Films with (11-20) faces: calculated surface energy and band gap

Calculations with PBE in VASP 6.6.1 provided the surface energy and band gap of 11 films with (11-20) faces, which are listed in the table below.

| crystal | crystal structure | film | surface energy (J/m²) | band gap (eV) |
|---|---|---|---|---|
| Al2InSb2As(11-20) | P3m1 | 6.6 Å | 0.455 | 0.265 |
| ZrTiInN(11-20) | P-6m2 | 4.8 Å | 1.554 | 0.000 |
| B2SbAs(11-20) | R3m | 5.4 Å | 1.187 | 0.000 |
| Zn5Te3Se2(11-20) | R3m | 4.3 Å | 0.175 | 2.329 |
| LaCuO2(11-20) | R-3m | 7.7 Å | 0.665 | 2.071 |
| Re(11-20) | hcp | 9.7 Å | 3.053 | 0.000 |
| Al2AsP(11-20) | R3m | 13.9 Å | 0.781 | 0.934 |
| GaP(11-20) | R-3m | 5.8 Å | 0.843 | 0.175 |
| PdPt(11-20) | R-3m | 7.0 Å | 1.729 | 0.000 |
| MoC(11-20) | WC type | 7.3 Å | 3.309 | 0.000 |
| RbAsF6(11-20) | R-3 | 7.8 Å | 0.066 | 5.147 |

With 3.309 J/m², the surface energy of MoC(11-20) is the highest in the table. That of RbAsF6(11-20), 0.066 J/m², is the lowest. The table shows a tendency for the surface energy to be lower in crystals whose band gap is larger. One counterexample is LaCuO2(11-20), whose band gap of 2.071 eV is larger than that of Al2InSb2As(11-20) (0.265 eV). Its surface energy of 0.665 J/m² is nevertheless higher than the 0.455 J/m² found for Al2InSb2As(11-20).